We calculated the band gap on the k-point mesh, maximum atomic spin moment and volume per atom of 11 crystals of four elements with PBE+U in VASP and list the results below. A gap below 0.1 eV counts as zero.

```
crystal      structure  gap on the k-point mesh (eV)  max. spin moment of an atom (μB)  volume per atom (Å³)
Mn9CuAg2O16       C222                           0.0                               4.6                  11.8
Ba3CrRuO7         I4mm                           0.0                               2.8                  14.5
LiMn2SbO6         P4mm                           0.0                               3.2                  11.7
CdCo2B2O7          R3c                           0.3                               3.0                  14.0
Ba3NbCoO7         Aea2                           0.5                               2.9                  15.6
Na7Ni5AgO10         Cm                           0.5                               1.7                  13.6
Ba2CaV2O7       Cmc2_1                           1.2                               1.0                  13.8
SrCr2SiO6           Cc                           1.3                               3.0                  12.6
NaZnCoF6        P4_2nm                           1.9                               3.3                  12.6
ScVFe2O6        Cmc2_1                           2.1                               3.7                  12.0
Cs2ZrCo3F12       R-3m                           3.2                               2.8                  17.8
```

Mn9CuAg2O16 has the largest maximum atomic spin moment in the table, at 4.6 μB, and Ba2CaV2O7 the smallest, at 1.0 μB. The volume per atom broadly decreases as the maximum atomic spin moment increases across the table. The trend does not hold for Ba3NbCoO7 relative to Na7Ni5AgO10. The maximum atomic spin moment is larger for Ba3NbCoO7 (2.9 μB) than for Na7Ni5AgO10 (1.7 μB), while the volume per atom is larger for Ba3NbCoO7 (15.6 Å³) than for Na7Ni5AgO10 (13.6 Å³). Averaged over the 3 crystals that contain barium, the maximum atomic spin moment is 2.2 μB, against 3.2 μB for the rest.